Below are the lattice parameter a, transverse speed of sound and Young's modulus of 7 crystals of space group P31m that contain nitrogen. Each value comes from a PET-OMat-S calculation carried out in UPET.

```
crystal,a (Å),transverse speed of sound (km/s),Young's modulus (GPa)
TaNb2Cr3N6,5.524,2.4,109.27
In6AsN5,6.417,2.6,117.74
Al6P5N,6.499,4.5,127.42
Ga6P5N,6.527,3.6,133.83
Ga6AsN5,5.817,3.8,209.95
Al6AsN5,5.682,5.1,228.95
Ta3Nb2VN6,5.196,4.0,421.42
```

The Young's modulus ranges from 109.27 GPa for TaNb2Cr3N6 up to 421.42 GPa for Ta3Nb2VN6. Crystals with a higher transverse speed of sound tend to have a higher Young's modulus as well.

Not every pair fits, however. Compared with Ga6AsN5, Al6P5N has the higher transverse speed of sound, 4.5 km/s against 3.8 km/s, and still its Young's modulus of 127.42 GPa is lower than the 209.95 GPa of Ga6AsN5. The Young's modulus falls step by step along Al6AsN5 228.95 GPa, Ga6AsN5 209.95 GPa, In6AsN5 117.74 GPa, where one element is replaced by the next one down its group.